### Computed band gaps for crystals of space group P2_1/m that contain oxygen

We computed the band gaps of 6 crystals of space group P2_1/m that contain oxygen at the r2SCAN+D3(BJ) level in GPAW, and the table gathers the values. The mean atomic mass listed alongside is simply derived from each formula.

| crystal | band gap (eV) | mean atomic mass (u) |
|---|---|---|
| SbPO4 | 4.6 | 36.1 |
| ScHO2 | 4.6 | 19.5 |
| SbAsO4 | 3.8 | 43.4 |
| AgCNO | 3.4 | 37.5 |
| MgSnO2 | 2.0 | 43.8 |
| CdSnO2 | 0.6 | 65.8 |

SbAsO4 (43.4 u) and MgSnO2 (43.8 u) match closely in mean atomic mass. Their band gap, however, is 3.8 eV and 2.0 eV, respectively. The mean atomic mass and the band gap largely run against each other here: a higher mean atomic mass usually comes with a smaller band gap. The trend does not hold for SbAsO4 and AgCNO. Although the mean atomic mass of SbAsO4 is higher (43.4 u versus 37.5 u), its band gap (3.8 eV) is larger than that of AgCNO (3.4 eV).